# Calculated minimum direct gaps for crystals that contain copper

Below are 6 crystals that contain copper. Their minimum direct gaps come from RPBE+D3 calculations carried out in GPAW. A relaxation with PBE+D3(BJ) preceded these calculations and fixed the structures. The mean atomic mass was obtained from the chemical formula rather than from the calculations.

| crystal | structure | mean atomic mass (u) | minimum direct gap (eV) |
|---|---|---|---|
| CuAuBr2 | P-4m2 | 105.08 | 0.41 |
| CuSbSe2 | Pnma | 85.81 | 0.74 |
| CuAgBr2 | P-4m2 | 82.81 | 0.86 |
| CuSbTe2 | Pnma | 110.13 | 0.63 |
| LiCuBr2 | P-4m2 | 57.57 | 1.97 |
| CuSbS2 | Pnma | 62.36 | 0.96 |

Among these crystals, CuAuBr2 has the smallest minimum direct gap, 0.41 eV, while that of LiCuBr2 is largest, 1.97 eV. Crystals with a larger minimum direct gap mostly have a lower mean atomic mass.

For CuSbTe2 and CuAuBr2, the minimum direct gap is 0.63 eV and 0.41 eV, and the mean atomic mass is 110.13 u and 105.08 u. Here the crystal with the larger minimum direct gap has the higher mean atomic mass, against the tendency. One element descends its group in the series CuSbS2 0.96 eV, CuSbSe2 0.74 eV, CuSbTe2 0.63 eV, and the minimum direct gap becomes smaller at each step.